We compute the in-plane Young's modulus and minimum direct gap of 11 sheets that contain selenium with LDA, using VASP, and collect the results in the table.

\begin{tabular}{lrr}
\hline
crystal & in-plane Young's modulus (N/m) & minimum direct gap (eV) \\
\hline
WSeS & 140.60 & 1.9 \\
WSe2 & 130.20 & 1.7 \\
MoSe2 & 117.72 & 1.6 \\
Al2SeS & 78.26 & 2.6 \\
PbSb2Te2Se2 & 75.16 & 0.2 \\
PtSeS & 74.02 & 1.6 \\
PtSe2 & 69.15 & 1.6 \\
TiSeS & 67.39 & 0.7 \\
Ga2TeSe & 67.25 & 1.2 \\
ZrSe2 & 65.13 & 1.0 \\
In2TeSe & 48.06 & 1.1 \\
\hline
\end{tabular}

Where the minimum direct gap is larger, the in-plane Young's modulus is usually higher too. Ga2TeSe and PbSb2Te2Se2 run against this tendency: Ga2TeSe has the larger minimum direct gap of the two (1.2 eV against 0.2 eV), yet its in-plane Young's modulus, 67.25 N/m, is lower than that of PbSb2Te2Se2, 75.16 N/m. For the 3 crystals that contain tellurium, the mean in-plane Young's modulus is 63.49 N/m, while the remaining crystals average 92.81 N/m.